The table below lists the volume per atom and orbital moment of the most magnetic element of 6 crystals that contain manganese. All values were calculated with PBEsol using VASP.

```json
[
  {"crystal": "CsMnSb (P4/nmm)", "volume per atom (Å³)": 31.9, "orbital moment of the most magnetic element (μB)": 0.05},
  {"crystal": "MnNi6Sn (P4/mmm)", "volume per atom (Å³)": 11.6, "orbital moment of the most magnetic element (μB)": 0.02},
  {"crystal": "La2MnZnO6 (R-3)", "volume per atom (Å³)": 11.6, "orbital moment of the most magnetic element (μB)": -0.02},
  {"crystal": "La2MgMnO6 (R-3)", "volume per atom (Å³)": 11.4, "orbital moment of the most magnetic element (μB)": -0.02},
  {"crystal": "Mn6AlGa (P4/mmm)", "volume per atom (Å³)": 11.3, "orbital moment of the most magnetic element (μB)": 0.01},
  {"crystal": "Mn2Fe3Co (P-3m1)", "volume per atom (Å³)": 10.8, "orbital moment of the most magnetic element (μB)": 0.04}
]
```

The volume per atom and the orbital moment of the most magnetic element seem to vary independently of each other in this table. Although MnNi6Sn and La2MgMnO6 differ little in volume per atom (11.6 Å³ against 11.4 Å³), their orbital moments of the most magnetic element are clearly apart: 0.02 μB against -0.02 μB.